# The effective hole mass, formation energy and band gap of crystals that contain cadmium

Here we summarize PBE calculations in CP2K 2026.2 of the effective hole mass, formation energy and band gap for 6 crystals that contain cadmium. The column with the mean atomic mass needs no calculation, since it follows from the formula.

| crystal | hole mass (mₑ) | formation energy (eV/atom) | mean atomic mass (u) | band gap (eV) |
|---|---|---|---|---|
| CdSnPb4Te6 (P-3m1) | 0.134 | -0.438 | 152.13 | 0.4 |
| CdCoTe2 (P-4m2) | 0.635 | -0.180 | 106.64 | 0.4 |
| CdPb4Te2Se3 (Cm) | 0.278 | -0.466 | 143.33 | 0.5 |
| MgCd2WO6 (I4/m) | 3.478 | -1.822 | 52.90 | 1.7 |
| MnCdTe2 (Pmn2_1) | 0.208 | -0.338 | 105.64 | 0.6 |
| ZnCd7Se8 (P3m1) | 0.179 | -0.660 | 92.75 | 0.5 |

In general, crystals with a higher mean atomic mass have a smaller band gap, although the relation is only approximate. The trend does not hold for CdPb4Te2Se3 and CdCoTe2. With 143.33 u against 106.64 u, CdPb4Te2Se3 has the higher mean atomic mass, and still its band gap, at 0.5 eV, is larger than that of CdCoTe2, at 0.4 eV.